Crystals of space group Pm-3m that contain carbon: maximum zone-centre phonon frequency without LO shift, minimum optical phonon frequency and lattice parameter a

Listed here are 8 crystals of space group Pm-3m that contain carbon with their maximum zone-centre phonon frequency without LO shift, minimum optical phonon frequency and lattice parameter a, calculated with SevenNet-l3i5 in SevenNet. Mean atomic masses are taken from the formulas, not from the calculations.

| crystal | max. phonon at Γ, no LO shift (cm⁻¹) | mean atomic mass (u) | min. optical phonon at Γ (cm⁻¹) | a (Å) |
|---|---|---|---|---|
| W3SnC | 439 | 136.4 | -50.17 | 4.2444 |
| Ta3NbC4 | 530 | 85.5 | 103.49 | 4.4868 |
| NdNi3C | 453 | 66.5 | -115.97 | 4.0103 |
| AlCo3C | 552 | 43.2 | 108.23 | 3.7237 |
| AlFe3C | 799 | 41.3 | 116.25 | 3.7547 |
| Ti3AlC | 596 | 36.5 | 179.26 | 4.1812 |
| Sc3AlC | 397 | 34.8 | 170.41 | 4.5120 |
| YC6 | 2149 | 23.0 | -541.18 | 4.0047 |

Sc3AlC has the largest lattice parameter a, at 4.5120 Å, and AlCo3C the smallest, at 3.7237 Å. Where the lattice parameter a is larger, the maximum zone-centre phonon frequency without LO shift is usually lower.

An exception is YC6. Its lattice parameter a is larger than that of AlCo3C (4.0047 Å against 3.7237 Å), but its maximum zone-centre phonon frequency without LO shift is higher: 2149 cm⁻¹ against 552 cm⁻¹. NdNi3C and YC6 have nearly the same lattice parameter a, 4.0103 Å and 4.0047 Å. Their maximum zone-centre phonon frequencies without LO shift differ clearly, 453 cm⁻¹ against 2149 cm⁻¹. We report imaginary phonon frequencies as negative values. Their presence indicates that the structure does not remain stable in this form.